**Minimum direct gaps in crystals of two elements**

Calculations with RPBE in PySCF gave the minimum direct gaps of 10 crystals of two elements. The table shows the results. The geometries come from an earlier relaxation with PBEsol. The mean atomic mass is set by the formula of each crystal. The calculations do not affect it.

| crystal | mean atomic mass (u) | minimum direct gap (eV) |
|---|---|---|
| GeS (R3m) | 52.34 | 0.32 |
| ZrC (zinc blende) | 51.62 | 0.58 |
| CdSe (zinc blende) | 95.69 | 0.78 |
| CdTe (zinc blende) | 120.00 | 0.84 |
| ZrS2 (P4_2/nmc) | 51.78 | 0.91 |
| WS3 (P4/mbm) | 70.00 | 1.34 |
| Cs3Sb (Fm-3m) | 130.12 | 1.50 |
| GaN (wurtzite) | 41.87 | 2.01 |
| CaTe (rock salt) | 83.84 | 2.96 |
| CaSe (rock salt) | 59.52 | 3.36 |

In this set, the minimum direct gap does not follow the mean atomic mass in any clear way. In this table, the minimum direct gap of CaSe is the largest, at 3.36 eV. That of GeS is the smallest, at 0.32 eV.